# Computed change in volume per atom and distance to the site's neighbours across point defects in crystals that contain molybdenum

We report the change in volume per atom and distance to the site's neighbours of 7 point defects in crystals that contain molybdenum, calculated at the PET-OMAD-S level with UPET.

```
crystal  crystal structure                                           defect  change in volume (%)  mean distance to neighbours (Å)
IrMo3                Pm-3n                                         12.5% Pt                 0.137                            2.770
NbMo2                P-3m1                                         11.1% Ta                 0.027                            2.755
WMo3                  Cmmm                                          3.7% Ta                 0.358                            2.737
MoP2                Cmc2_1                       Zr-doped, cell of 36 atoms                 1.751                            2.566
WMoN2                P-6m2  12.5% O, +1% biaxial strain in the (0001) plane                 1.998                            2.327
W4MoN5                Amm2                                           25% Zr                 3.179                            2.273
MoN               P6_3/mmc                        H-doped, cell of 32 atoms                -0.359                            2.129
```

- No clear relation between change in volume per atom and distance to the site's neighbours is apparent in this table.
- A mean change in volume per atom of 1.845 % is found for the 3 crystals that contain tungsten. The remaining crystals average 0.389 %.
- Changes in volume per atom range from -0.359 % for H-doped MoN to 3.179 % for W4MoN5 with 25% Zr.